Calculated density and formation energy for 20 crystals of space group P-6m2 that contain tin (r2SCAN, the unnamed code).

```json
[
  {"crystal": "ZnIn2SnO6", "density (g/cm³)": 6.68, "formation energy (eV/atom)": -1.612},
  {"crystal": "ZnSnO2", "density (g/cm³)": 5.91, "formation energy (eV/atom)": -0.912},
  {"crystal": "Ti4InSnC2", "density (g/cm³)": 6.24, "formation energy (eV/atom)": -0.835},
  {"crystal": "RbSn2AsBr2", "density (g/cm³)": 4.77, "formation energy (eV/atom)": -0.819},
  {"crystal": "Ta6AlSnC4", "density (g/cm³)": 13.00, "formation energy (eV/atom)": -0.590},
  {"crystal": "Pt2SnBi", "density (g/cm³)": 13.80, "formation energy (eV/atom)": -0.414},
  {"crystal": "Pd2SnBi", "density (g/cm³)": 10.52, "formation energy (eV/atom)": -0.382},
  {"crystal": "Cu3Pd3Sn2", "density (g/cm³)": 10.23, "formation energy (eV/atom)": -0.246},
  {"crystal": "Ti12In2TlSn", "density (g/cm³)": 6.51, "formation energy (eV/atom)": -0.191},
  {"crystal": "AgPd2Sn", "density (g/cm³)": 9.36, "formation energy (eV/atom)": -0.182},
  {"crystal": "Ti12TlSnPb2", "density (g/cm³)": 7.48, "formation energy (eV/atom)": -0.154},
  {"crystal": "InNi6Sn", "density (g/cm³)": 9.68, "formation energy (eV/atom)": -0.093},
  {"crystal": "InAu6Sn", "density (g/cm³)": 15.53, "formation energy (eV/atom)": -0.058},
  {"crystal": "GaCu6Sn", "density (g/cm³)": 9.01, "formation energy (eV/atom)": -0.016},
  {"crystal": "Ni3CuSn2", "density (g/cm³)": 9.47, "formation energy (eV/atom)": -0.010},
  {"crystal": "AgAu2Sn", "density (g/cm³)": 11.86, "formation energy (eV/atom)": 0.004},
  {"crystal": "Cu2SnSb", "density (g/cm³)": 8.03, "formation energy (eV/atom)": 0.012},
  {"crystal": "GaAg6Sn", "density (g/cm³)": 9.68, "formation energy (eV/atom)": 0.028},
  {"crystal": "Ge3Sn", "density (g/cm³)": 5.41, "formation energy (eV/atom)": 0.069},
  {"crystal": "Cr3Fe3Sn2", "density (g/cm³)": 8.17, "formation energy (eV/atom)": 0.317}
]
```

Range of density: from 4.77 g/cm³ for RbSn2AsBr2 up to 15.53 g/cm³ for InAu6Sn. In this table the density and the formation energy show no clear relation. Averaged over the 3 crystals that contain titanium, the density is 6.74 g/cm³. The remaining crystals average 9.48 g/cm³.